## Change in volume per atom and maximum atomic spin moment across point defects in crystals that contain oxygen

The table lists the change in volume per atom and maximum atomic spin moment of 19 point defects in crystals that contain oxygen, calculated with PBEsol in Quantum ESPRESSO 7.5.

| crystal | crystal structure | defect | change in volume (%) | max. spin moment of an atom (μB) |
|---|---|---|---|---|
| LaYO3 | P3m1 | 16.7% Zr | -0.29 | 0.08 |
| HfO2 | P4_2/nmc | 6.25% F, −3% biaxial strain in the (001) plane | -0.06 | 0.07 |
| Ba2LaRuO6 | R-3 | 25% Ir | 0.13 | 1.47 |
| Ca4Al6O13 | I-43m | 7.69% N | 0.30 | 0.57 |
| In2O3 | Ia-3 | Cd-doped, cell of 40 atoms | 0.48 | 0.10 |
| WO3 | ReO3 type | N-doped, cell of 32 atoms | 0.57 | 0.46 |
| ScBiSO2 | P-6m2 | N-doped, cell of 30 atoms | 0.59 | 0.60 |
| SrTiO3 | P4/mmm | 5.56% N, +1% biaxial strain in the (001) plane | 0.59 | 0.47 |
| Sr2ZrTiO6 | I4/m | N-doped, cell of 30 atoms | 0.67 | 0.50 |
| Sc2O3 | P-3m1 | 11.1% N | 0.67 | 0.60 |
| TiSi3O8 | Immm | N-doped, cell of 36 atoms | 0.70 | 0.53 |
| CrGaO3 | R3c | 12.5% Ge | 0.75 | 2.49 |
| Si2GeO6 | C2 | 16.7% N | 1.05 | 0.54 |
| CdSeO3 | Pnma | 25% Sb | 1.07 | 0.13 |
| HfTi3O8 | P2 | 6.25% F | 1.21 | 0.24 |
| Zr3HfO8 | Amm2 | Y-doped, cell of 24 atoms | 2.05 | 0.08 |
| Sc2Si2O7 | C2/m | 16.7% Pb | 2.62 | 0.15 |
| CaCu2O2 | I4_1/amd | 25% Co | 4.04 | 1.65 |
| WMoO6 | P4mm | 16.7% P, +1.5% biaxial strain in the (001) plane | 26.02 | 0.39 |

The change in volume per atom ranges from -0.29 % for LaYO3 with 16.7% Zr to 26.02 % for WMoO6 with 16.7% P. Knowing the change in volume per atom of a crystal in this table says little about its maximum atomic spin moment.